Here we collect the volume per atom, formation energy and density of 10 crystals that contain nickel. The values come from calculations with PET-OMat-S, run in UPET. The mean atomic mass is not a calculated result. It follows from the formula.

<table>
<tr><th>crystal</th><th>mean atomic mass (u)</th><th>volume per atom (Å³)</th><th>formation energy (eV/atom)</th><th>density (g/cm³)</th></tr>
<tr><td>CoNiW4 (R-3m)</td><td>142.2</td><td>15.917</td><td>0.72</td><td>14.8</td></tr>
<tr><td>NiAgSb2 (P-3m1)</td><td>102.5</td><td>20.892</td><td>-0.12</td><td>8.1</td></tr>
<tr><td>Nb3AlNiMo3 (Pmm2)</td><td>81.5</td><td>16.032</td><td>-0.11</td><td>8.4</td></tr>
<tr><td>Ni2PdPtSi2Ge2 (Pm)</td><td>77.5</td><td>14.458</td><td>-0.42</td><td>8.9</td></tr>
<tr><td>CoNi2Ru (F-43m)</td><td>69.3</td><td>11.860</td><td>0.22</td><td>9.7</td></tr>
<tr><td>NiPdSi (P-62m)</td><td>64.4</td><td>12.733</td><td>-0.62</td><td>8.4</td></tr>
<tr><td>Mn2Ni3Cu3 (P4mm)</td><td>59.6</td><td>11.849</td><td>-0.04</td><td>8.3</td></tr>
<tr><td>MnNi4 (I4/mmm)</td><td>57.9</td><td>10.801</td><td>-0.01</td><td>8.9</td></tr>
<tr><td>AlNi (CsCl type)</td><td>42.8</td><td>12.016</td><td>-0.66</td><td>5.9</td></tr>
<tr><td>CoNi2Si6 (I4/mmm)</td><td>38.3</td><td>13.045</td><td>-0.41</td><td>4.9</td></tr>
</table>

Crystals with a higher formation energy mostly have a higher density as well. Mn2Ni3Cu3 and Ni2PdPtSi2Ge2 go against this trend. Mn2Ni3Cu3 has the higher formation energy of the two, -0.04 eV/atom against -0.42 eV/atom. Yet its density is lower: 8.3 g/cm³ against 8.9 g/cm³.